**Point defects in crystals that contain potassium and their defect formation energy and gap between filled and empty levels**

The table lists the defect formation energy and gap between filled and empty levels of 7 point defects in crystals that contain potassium. All values were calculated with PBEsol in CP2K 2026.2.

| crystal | crystal structure | defect | defect formation energy (eV) | gap between filled and empty levels (eV) |
|---|---|---|---|---|
| RbKIBr | P4/mmm | Rb-on-K antisite, cell of 32 atoms | -0.02 | 3.9 |
| K2TaNbO6 | P4/mmm | O vacancy (next to 2 Nb), cell of 29 atoms | 5.35 | 0.0 |
| Rb2KTaO8 | I-42m | O vacancy (site 2 of 2), cell of 23 atoms | 0.08 | 3.1 |
| K2NbSbO6 | Pmm2 | O vacancy (site 5 of 5), cell of 29 atoms | 2.40 | 0.2 |
| K2HfSb2S6 | P-3 | S interstitial, cell of 34 atoms | 0.80 | 1.4 |
| KSnAs | P6_3mc | K vacancy, cell of 23 atoms | 1.68 | 0.0 |
| K3NaS2O8 | P-3m1 | H interstitial, cell of 29 atoms | 2.20 | 0.5 |

As a rule, a larger gap between filled and empty levels goes with a lower defect formation energy in this table. The tendency does not hold for the O vacancy in K2NbSbO6 and the K vacancy in KSnAs. The gap between filled and empty levels of the O vacancy in K2NbSbO6 is 0.2 eV, that of the K vacancy in KSnAs is 0.0 eV. The defect formation energy of the O vacancy in K2NbSbO6 is 2.40 eV, that of the K vacancy in KSnAs is 1.68 eV, so it is higher for the O vacancy in K2NbSbO6. All defects here carry no charge. The atoms that are added or removed are exchanged with the pure elements.